### Values of band gap, formation energy and volume per atom for crystals that contain indium

Each row holds one of 9 crystals that contain indium. The columns give band gap, formation energy and volume per atom. The values come from calculations with PBE+D3 in SIESTA. Measured band gaps are usually larger than those from PBE+D3.

| crystal | structure | band gap (eV) | formation energy (eV/atom) | volume per atom (Å³) |
|---|---|---|---|---|
| InN | wurtzite | 0.000 | −0.091 | 16.2 |
| GaInSb2 | Ima2 | 0.000 | −0.134 | 32.9 |
| InSb | zinc blende | 0.000 | −0.134 | 36.0 |
| Al2In3Sb3As2 | R3m | 0.000 | −0.171 | 30.8 |
| In6Sb2As3P | P31m | 0.000 | −0.198 | 30.9 |
| In2AsP | R3m | 0.000 | −0.253 | 27.8 |
| In2IBrO2 | P4mm | 0.000 | −1.179 | 21.5 |
| InCuP2O6 | C2 | 0.230 | −1.496 | 12.0 |
| AlGaIn2O6 | R3 | 1.851 | −2.020 | 11.0 |

The table shows a tendency. As the formation energy grows, the band gap mostly falls. Crystals that contain oxygen number 3. Their formation energy averages −1.565 eV/atom. The rest average −0.164 eV/atom. Of the crystals in the table, InN has the highest formation energy, at −0.091 eV/atom. The lowest formation energy belongs to AlGaIn2O6, at −2.020 eV/atom.